Density, Young's modulus and elastic constant C11 for crystals of space group I4_1/amd

This table holds 11 crystals of space group I4_1/amd. Its columns give the density, Young's modulus and elastic constant C11. All values came from SevenNet-0 calculations in SevenNet.

| crystal | density (g/cm³) | Young's modulus (GPa) | C11 (GPa) |
|---|---|---|---|
| LuAsS4 | 4.3 | 41.95 | 53.0 |
| ZrSiS4 | 3.2 | 69.70 | 95.0 |
| SnO2 | 5.9 | 108.72 | 247.5 |
| CaZnO2 | 4.7 | 127.26 | 165.7 |
| HfO2 | 8.2 | 131.99 | 325.1 |
| TiO2 | 3.8 | 134.59 | 295.4 |
| HfNbO4 | 8.6 | 198.93 | 396.2 |
| SnSiO4 | 5.3 | 231.47 | 337.0 |
| ZrSiO4 | 4.5 | 236.29 | 368.3 |
| HfSiO4 | 6.8 | 256.57 | 386.9 |
| BSbO4 | 5.8 | 284.27 | 370.4 |

The density ranged from 3.2 g/cm³ for ZrSiS4 to 8.6 g/cm³ for HfNbO4. Elastic constant C11 and density tended to rise together. A higher elastic constant C11 usually came with a higher density.

ZrSiO4 went against this. Its elastic constant C11 was higher than that of SnO2 (368.3 GPa against 247.5 GPa). Yet its density was lower: 4.5 g/cm³ against 5.9 g/cm³. Likewise, BSbO4 did not follow the pattern when set against HfO2. Its elastic constant C11 was higher: 370.4 GPa compared with 325.1 GPa. Its density was nevertheless lower: 5.8 g/cm³ compared with 8.2 g/cm³. The mean density was 7.9 g/cm³ for the 3 crystals that contain hafnium. It was 4.7 g/cm³ for all other crystals.